### Values of formation energy, mean nearest-neighbour distance, elastic constant C44 and bulk modulus for crystals of three elements

The formation energy, mean nearest-neighbour distance, elastic constant C44 and bulk modulus shown here for 14 crystals of three elements come from PBE+D3(BJ) calculations run in Quantum ESPRESSO.

\begin{tabular}{lrrrrr}
\hline
crystal & structure & formation energy (eV/atom) & mean nearest-neighbour distance (Å) & C44 (GPa) & bulk modulus (GPa) \\
\hline
In2SbI & P6\_3mc & -0.14 & 2.9307 & 3 & 16.9 \\
SnPbI6 & R3 & -0.77 & 2.9490 & 5 & 12.0 \\
SnPbCl6 & R3 & -1.16 & 2.5239 & 6 & 12.4 \\
SnPbBr6 & R3 & -0.98 & 2.6980 & 6 & 11.7 \\
Sn2I3Br & P3m1 & -0.87 & 3.1241 & 6 & 14.6 \\
Pb2I3Br & P3m1 & -0.99 & 3.1764 & 6 & 14.2 \\
GaInS2 & P-6m2 & -0.64 & 2.4401 & 10 & 31.5 \\
In2TeSe & R3m & -0.36 & 2.7532 & 11 & 25.2 \\
Sn3Se4S2 & R3 & -0.41 & 2.6565 & 11 & 35.5 \\
GaInSe2 & R3m & -0.49 & 2.5690 & 12 & 28.7 \\
TlSbO2 & P4mm & -1.01 & 2.2182 & 23 & 40.6 \\
BiClO & P4/nmm & -1.39 & 2.5745 & 25 & 58.8 \\
Na2MgF4 & I4/mmm & -3.09 & 2.0249 & 28 & 58.0 \\
Ge2CO2 & I-4m2 & -0.70 & 1.8460 & 32 & 64.2 \\
\hline
\end{tabular}

The highest elastic constant C44 in the table belongs to Ge2CO2, at 32 GPa, and the lowest elastic constant C44 belongs to In2SbI, at 3 GPa. There is a general tendency here: the elastic constant C44 is mostly higher where the bulk modulus is higher.

In2SbI doesn't follow this tendency: its bulk modulus is higher than that of SnPbBr6 (16.9 GPa against 11.7 GPa), yet its elastic constant C44 is lower (3 GPa against 6 GPa). The mean elastic constant C44 is 27 GPa across the 3 crystals that contain oxygen, compared with 9 GPa across the others.